## The volume per atom and density of crystals of space group P6_3/mmc

This table covers 7 crystals of space group P6_3/mmc. The volume per atom and density shown for each were computed with r2SCAN, and the runs were done in the unnamed code.

```
crystal,volume per atom (Å³),density (g/cm³)
VCu3,12.4,8.095
Hf2AlN,15.6,10.570
LiLaO2,17.9,4.132
SrNiS3,20.3,3.966
ZnSiPb,21.5,7.733
RbFeCl3,25.8,3.191
RbMgCl3,26.7,2.691
```

In this table, RbMgCl3 has the largest volume per atom, at 26.7 Å³, and VCu3 the smallest, at 12.4 Å³. The density and the volume per atom tend to move in opposite directions, so a higher density usually comes with a smaller volume per atom.

One exception is Hf2AlN, with a density of 10.570 g/cm³ and a volume per atom of 15.6 Å³, compared with VCu3, with a density of 8.095 g/cm³ and a volume per atom of 12.4 Å³. Its density is higher, but its volume per atom is larger. The higher density of Hf2AlN comes from the mass of its atoms. Their average is 99.5 u, against 60.4 u for VCu3, which more than makes up for the larger volume per atom of Hf2AlN.